Crystals that contain zirconium: density of states near the Fermi level and density

All values in the table below are results of calculations with PBEsol in VASP 6.6.1. They give the density of states near the Fermi level and density of 17 crystals that contain zirconium.

```
crystal,structure,DOS within 0.2 eV of the Fermi level (states/eV per atom),density (g/cm³)
ZrSiSe4,P-4m2,0.181,5.4
SrZrSb2,R-3m,0.246,6.0
Zr2TlC,P6_3/mmc,0.291,9.2
ZrHf4N5,I4/m,0.303,12.7
Zr3HfN4,C2/m,0.306,9.0
Zr3Hf2N5,I4/mmm,0.315,10.0
Zr2CN,Pnnm,0.377,7.0
Zr3Ti2N5,I4/mmm,0.393,6.7
ZrTi4N5,R-3m,0.404,6.0
ZrPtP2,P4/nmm,0.469,9.2
SrZrFe2O6,P4/mmm,0.520,6.3
CsZr2As2,I4/mmm,0.556,5.0
ZrTi2TaSi4,Cmmm,0.576,6.5
ZrCoGe2,Pmc2_1,0.610,7.8
ScZrInC,P-6m2,0.615,6.1
Zr2NbN3,P-6,0.625,7.2
Y2ZrNb,Pmm2,1.200,6.2
```

For the crystals in the table, the density of states near the Fermi level does not follow the density in any evident way. Of the crystals listed, 3 contain hafnium. Their mean density is 10.6 g/cm³, while that of the others is 6.8 g/cm³.

The density hardly distinguishes ScZrInC from Y2ZrNb (6.1 g/cm³ against 6.2 g/cm³). The density of states near the Fermi level, however, is 0.615 states/eV per atom for ScZrInC and 1.200 states/eV per atom for Y2ZrNb. The highest density in the table belongs to ZrHf4N5, with 12.7 g/cm³, and the lowest to CsZr2As2, with 5.0 g/cm³.